Density and effective hole mass computed for crystals of space group R3m that contain selenium

The table listed the density and effective hole mass of 13 crystals of space group R3m that contain selenium, calculated with PBE in the unnamed plane-wave code.

```
crystal	density (g/cm³)	hole mass (mₑ)
NbAu3Se3S	7.03	0.458
NbCu3SeS3	4.38	0.762
Mg4TeSe3	3.34	0.505
SnPb4Te2Se3	7.54	0.122
MgPb4Te2Se3	7.39	0.172
Zn5SeS4	4.26	0.390
Na3SbSe3S	3.60	0.783
CaMg2HgSe4	5.40	0.499
Ge4TeSe3	5.42	0.299
MgMnSe2	3.74	0.324
Mg5SeS4	2.29	0.718
VAu3Se3S	6.92	0.425
Mg2Hg2SeS3	5.02	0.264
```

Crystals with a higher density tended to have a smaller effective hole mass. Compared with Mg2Hg2SeS3, NbAu3Se3S had a higher density, 7.03 g/cm³ against 5.02 g/cm³, but a larger effective hole mass, 0.458 mₑ against 0.264 mₑ, contrary to the tendency. SnPb4Te2Se3 showed the highest density in the table (7.54 g/cm³), while the lowest density, 2.29 g/cm³, was found for Mg5SeS4.